Calculated band gap, electron affinity and ionisation energy of films with (110) faces that contain oxygen

The table lists the band gap, electron affinity and ionisation energy of 12 films with (110) faces that contain oxygen, calculated with HISS in the unnamed plane-wave code. The geometries come from an earlier relaxation with HSE06.

| crystal | crystal structure | film | band gap (eV) | electron affinity (eV) | ionisation energy (eV) |
|---|---|---|---|---|---|
| ZnMoO4(110) | P2/c | 10.8 Å | 4.6 | 5.3 | 9.9 |
| Mg2V2O7(110) | C2/m | 5.0 Å | 5.3 | 4.0 | 9.3 |
| TiO2(110) | Pbcn | 10.5 Å | 5.0 | 4.0 | 9.0 |
| MgSiO3(110) | Cmcm | 5.2 Å | 6.4 | 2.1 | 8.6 |
| Ca2Ge3O8(110) | C2/m | 15.4 Å | 5.8 | 2.7 | 8.6 |
| HfO2(110) | Pca2_1 | 3.6 Å | 6.4 | 1.6 | 8.0 |
| ZrO2(110) | P2_1/c | 7.3 Å | 6.2 | 1.5 | 7.7 |
| NiMoO4(110) | Cmcm | 14.1 Å | 3.9 | 3.0 | 6.9 |
| Ti3Pb2O8(110) | C2/m | 10.6 Å | 4.4 | 2.3 | 6.6 |
| Sr2SnO4(110) | Cmce | 5.2 Å | 4.3 | 1.6 | 5.9 |
| MoO2(110) | fluorite | 8.7 Å | 2.9 | 2.7 | 5.6 |
| Ba3ZnN2O(110) | P4/mmm | 11.5 Å | 1.7 | 1.3 | 3.0 |

Where the ionisation energy is higher, the electron affinity is usually larger too, although the relation is not strict. Compare HfO2(110) and MoO2(110): the ionisation energy is higher for HfO2(110) (8.0 eV as opposed to 5.6 eV), yet the electron affinity of HfO2(110) is smaller, at 1.6 eV against 2.7 eV.